### Volume per atom, density and formation energy of crystals of space group P3m1

What follows are the calculated volume per atom, density and formation energy of 12 crystals of space group P3m1. The method was PBE+D3(BJ), and the program was VASP. The calculations did not produce the mean atomic mass. It follows from the formula of each crystal.

```
crystal    mean atomic mass (u)  volume per atom (Å³)  density (g/cm³)  formation energy (eV/atom)
AuSbPBr                   107.4                  25.3             7.04                        0.04
Bi7AsSe4                  154.5                  29.1             8.81                       -0.16
GaIn2AsP2                  72.7                  24.7             4.89                       -0.23
NbSbBr                     98.2                  23.0             7.07                       -0.38
W3MoTe4S4                 107.2                  20.4             8.74                       -0.49
ZrW3Te4S4                 106.8                  21.2             8.35                       -0.59
Ga4SeS3                    56.8                  22.2             4.24                       -0.67
Nb2W2SeS7                  71.4                  18.3             6.48                       -0.99
Nb2WMoS8                   60.2                  18.0             5.55                       -1.06
TiTeS                      69.2                  21.9             5.26                       -1.08
TiNbMo2S8                  49.1                  17.8             4.58                       -1.10
TiNbS4                     44.8                  18.5             4.02                       -1.27
```

- Look down the table, and a pattern appears. A higher mean atomic mass generally goes with a higher density.
- AuSbPBr and ZrW3Te4S4 break the pattern. The mean atomic mass of AuSbPBr, 107.4 u, is higher than the 106.8 u of ZrW3Te4S4. Even so, its density is lower: 7.04 g/cm³ against 8.35 g/cm³.
- Why is AuSbPBr less dense than ZrW3Te4S4 despite its heavier atoms? The answer lies in volume. An atom of AuSbPBr takes up 25.3 Å³ on average. An atom of ZrW3Te4S4 takes up 21.2 Å³, and that difference outweighs the mass.
- The density is highest for Bi7AsSe4 (8.81 g/cm³) and lowest for TiNbS4 (4.02 g/cm³).